Elastic constant C12, shear modulus and elastic constant C13 of crystals of space group R3m: calculated values

In the table that follows, 7 crystals of space group R3m are listed together with their elastic constant C12, shear modulus and elastic constant C13. These values were not measured but calculated, with GFN1-xTB in tblite.

```
crystal      C12 (GPa)  shear modulus (GPa)  C13 (GPa)
Al4SbAsP2        60.20                   17         40
SiGe6Sn3         51.81                   24         45
Al3Ga4InAs8      46.49                   24         34
Si6GeSn3         48.89                   28         44
Al8As4P3N        50.31                   30         41
HfSi4PbN8       108.15                   90        103
Si2PbN4          86.46                  114         83
```

The values of the shear modulus spanned the range between Al4SbAsP2, with 17 GPa, and Si2PbN4, with 114 GPa. Crystals with a higher elastic constant C13 tended to have a higher shear modulus as well. This did not hold for SiGe6Sn3 and Al8As4P3N. The elastic constant C13 of SiGe6Sn3 was higher (45 GPa against 41 GPa), while its shear modulus was lower (24 GPa against 30 GPa).